### Mean nearest-neighbour distance and c-axis Drude plasma energy for a set of crystals of space group I4/mmm

The mean nearest-neighbour distance and c-axis Drude plasma energy given here for 11 crystals of space group I4/mmm were calculated, with PBEsol as the method and the unnamed code as the code.

| crystal | mean nearest-neighbour distance (Å) | c-axis Drude plasma energy (eV) |
|---|---|---|
| ZrTa2C3 | 2.226 | 6.9 |
| ZrHf2C3 | 2.302 | 3.2 |
| HfNi2Si2 | 2.365 | 6.6 |
| NiCu2 | 2.474 | 6.0 |
| YOs2Si2 | 2.536 | 5.7 |
| Al3Ru2 | 2.536 | 3.0 |
| Ni3Sn | 2.578 | 6.3 |
| BaRu2As2 | 2.613 | 2.6 |
| LiCd2P2 | 2.666 | 7.2 |
| TiGe3 | 2.695 | 5.3 |
| Ti2Ag | 2.808 | 4.6 |

For these crystals, knowing the c-axis Drude plasma energy tells you little about the mean nearest-neighbour distance. Of all entries, Ti2Ag has the largest mean nearest-neighbour distance (2.808 Å), while ZrTa2C3 has the smallest (2.226 Å).